**Drude plasma energy, product of resistivity and mean free path and maximum atomic spin moment in crystals of three elements**

With PBEsol in VASP 6.6.1, we calculate the Drude plasma energy, product of resistivity and mean free path and maximum atomic spin moment of 6 crystals of three elements and list them below. We obtain the mean atomic mass from the formula alone, not from the calculations.

| crystal | structure | Drude plasma energy (eV) | resistivity × mean free path (×10⁻¹⁶ Ω m²) | max. spin moment of an atom (μB) | mean atomic mass (u) |
|---|---|---|---|---|---|
| FeCuPt2 | P4/mmm | 6.0 | 8.5 | 3.1 | 127.39 |
| InCo2Ni | I4/mmm | 5.3 | 7.6 | 1.3 | 72.84 |
| FeCo2Ni | P2/m | 6.0 | 7.1 | 2.5 | 58.10 |
| MnFe2Co | Immm | 5.1 | 7.4 | 2.1 | 56.39 |
| AlCoCu | half-Heusler | 4.2 | 10.7 | 0.0 | 49.82 |
| Al2CoPt | P4/mmm | 5.9 | 11.0 | 0.7 | 76.99 |

On the whole, the crystals with the higher Drude plasma energy also have the larger maximum atomic spin moment. The tendency fails for Al2CoPt against MnFe2Co: the Drude plasma energy of Al2CoPt is higher (5.9 eV versus 5.1 eV), and still its maximum atomic spin moment is smaller (0.7 μB versus 2.1 μB). We find the largest maximum atomic spin moment for FeCuPt2, at 3.1 μB, and the smallest maximum atomic spin moment for AlCoCu, at 0.0 μB.